The table lists the elastic constant C44, shear modulus and minimum optical phonon frequency of 8 crystals of space group P-3m1, calculated with r2SCAN+rVV10 in the unnamed plane-wave code.

```
crystal,C44 (GPa),shear modulus (GPa),min. optical phonon at Γ (cm⁻¹)
SnPb2I6,6.66,7.2,13.2
NbSnS4,11.94,27.0,30.1
PtSnS4,12.21,27.2,27.9
Sc4GeTe7,14.32,20.5,15.8
AlInCu2O4,26.15,52.2,51.0
ScAlCu2O4,27.68,60.2,60.3
YIn2N3,86.89,100.3,103.9
YSc2N3,149.88,150.4,151.7
```

At the two ends of the range in elastic constant C44 stand YSc2N3, with 149.88 GPa, and SnPb2I6, with 6.66 GPa. Where the elastic constant C44 is higher, the shear modulus is mostly higher too. Compare Sc4GeTe7 and NbSnS4. The elastic constant C44 is higher for Sc4GeTe7 (14.32 GPa) than for NbSnS4 (11.94 GPa), while the shear modulus is lower for Sc4GeTe7 (20.5 GPa) than for NbSnS4 (27.0 GPa).